### Crystals of space group P3m1: densities of states near the Fermi level

Calculations with WC in GPAW 26.7.0 gave the densities of states near the Fermi level listed here for 11 crystals of space group P3m1. Geometries were taken from a prior relaxation with PBE. The mean atomic mass is taken from the formula rather than from the calculations.

```
crystal,mean atomic mass (u),DOS within 0.2 eV of the Fermi level (states/eV per atom)
In2PN,69,0.12
Ga2AsN,57,0.14
GaInSbP,84,0.17
CuAg2Sn,99,0.33
Li3Au5,126,0.33
Li3Ag5,70,0.33
Li3Cu5,42,0.33
PtTeSe,134,0.34
GeSnPb2,151,0.58
CdCu3S4,54,0.73
Co7SiGe,57,1.17
```

Here the mean atomic mass shows no consistent relation to the density of states near the Fermi level. Of all entries, Co7SiGe has the highest density of states near the Fermi level (1.17 states/eV per atom) and In2PN the lowest (0.12 states/eV per atom).